Gap between filled and empty levels, distance to the site's neighbours and change in volume per atom computed for point defects in crystals that contain iodine

This table lists the gap between filled and empty levels, distance to the site's neighbours and change in volume per atom of 7 point defects in crystals that contain iodine, calculated with r2SCAN+D3(BJ) in the unnamed plane-wave code.

```
crystal  crystal structure                      defect  gap between filled and empty levels (eV)  mean distance to neighbours (Å)  change in volume (%)
SbI3Cl8                P-1   O-doped, cell of 36 atoms                                       0.5                             1.83                -1.557
Bi2TeI                R-3m  As-doped, cell of 32 atoms                                       0.0                             2.83                -2.311
ZrI2Cl2               P2/c   S-doped, cell of 30 atoms                                       0.8                             2.42                 0.083
K3I2Cl               P-3m1  Te-doped, cell of 24 atoms                                       0.0                             3.50                 0.144
NbI2O                   C2                      25% Ta                                       1.0                             1.94                -0.520
Ga2SnI6                 R3  In-doped, cell of 36 atoms                                       0.3                             3.19                -0.462
BiI                   C2/m                      25% Te                                       0.0                             2.94                -4.604
```

In general, a larger gap between filled and empty levels is accompanied by a smaller distance to the site's neighbours, with some exceptions. One case that departs from this is In-doped Ga2SnI6, whose gap between filled and empty levels of 0.3 eV exceeds the 0.0 eV of As-doped Bi2TeI, while its distance to the site's neighbours of 3.19 Å is larger than the 2.83 Å of As-doped Bi2TeI.